The table lists density of states near the Fermi level and work function for 18 films with (100) faces. All values were calculated with PBE in CP2K.

| crystal | crystal structure | film | DOS within 0.2 eV of the Fermi level (states/eV per atom) | work function (eV) |
|---|---|---|---|---|
| WO2(100) | – | 10 Å, O at the surface | 0.3 | 5.90 |
| NiRuSi4(100) | C2/m | 12.5 Å | 0.4 | 5.05 |
| CoNiSi2(100) | P2_1 | 13.4 Å | 0.4 | 4.95 |
| NiPdSiGe(100) | Pmn2_1 | 10.0 Å | 0.4 | 4.40 |
| Zr4Hf2C3N3(100) | C2/m | 9.8 Å | 0.4 | 3.22 |
| PdPtSi(100) | I-4m2 | 4.0 Å | 0.4 | 5.11 |
| TaWO4(100) | Cmmm | 14.0 Å | 0.5 | 4.23 |
| NiPtGe2(100) | Pmn2_1 | 7.2 Å | 0.5 | 4.69 |
| TiAl4Mo(100) | P2/m | 12.2 Å | 0.5 | 4.29 |
| PdPtSiGe(100) | Pmn2_1 | 3.6 Å | 0.6 | 4.61 |
| Al4CuRu(100) | I422 | 9.0 Å | 0.6 | 4.35 |
| NiPdB(100) | Pmn2_1 | 6.1 Å | 0.6 | 4.86 |
| LuNi2Ge2(100) | I4/mmm | 8.1 Å | 0.6 | 4.08 |
| TiAl2(100) | Cmmm | 3.9 Å | 0.8 | 4.34 |
| Ru4Si2GePb(100) | – | 10 Å, Pb at the surface | 0.8 | 4.09 |
| La2ScNbTe2(100) | – | 9 Å, Nb at the surface | 1.1 | 3.15 |
| Y3Al2(100) | P4_2/mnm | 16.5 Å | 1.1 | 3.28 |
| TiTa2Mo3(100) | – | 10 Å, Ti at the surface | 1.2 | 3.48 |

The work function mostly runs against the density of states near the Fermi level. A higher density of states near the Fermi level tends to mean a smaller work function. Compare PdPtSiGe(100) with Zr4Hf2C3N3(100). PdPtSiGe(100) has the higher density of states near the Fermi level (0.6 states/eV per atom against 0.4 states/eV per atom), but its work function is larger (4.61 eV against 3.22 eV). Work function ranges from 3.15 eV for La2ScNbTe2(100) to 5.90 eV for WO2(100).